In this table you will find 7 crystals of the WC type. I computed their density and volume per atom with PBEsol+D3(BJ), running VASP 6.6.1. The mean atomic mass in the table is not a result of the calculations. It follows directly from the formula.

| crystal | density (g/cm³) | mean atomic mass (u) | volume per atom (Å³) |
|---|---|---|---|
| TaN | 15.50 | 97.5 | 10.4 |
| RhRu | 12.92 | 102.0 | 13.1 |
| PbS | 8.04 | 119.6 | 24.7 |
| CdS | 6.07 | 72.2 | 19.8 |
| AlSn | 5.15 | 72.8 | 23.5 |
| TiC | 4.86 | 29.9 | 10.2 |
| TiAl | 4.00 | 37.4 | 15.5 |

At one end of the range in density stands TaN with 15.50 g/cm³, at the other TiAl with 4.00 g/cm³. If I compare two crystals from the table, the one with the higher mean atomic mass more often than not has the higher density. Not every pair fits. For PbS and TaN the mean atomic mass is 119.6 u and 97.5 u, the density 8.04 g/cm³ and 15.50 g/cm³, so PbS has the lower density in spite of its higher mean atomic mass. Although the atoms of PbS are heavier, it is less dense than TaN. The reason is that they take up more room, 24.7 Å³ per atom against 10.4 Å³.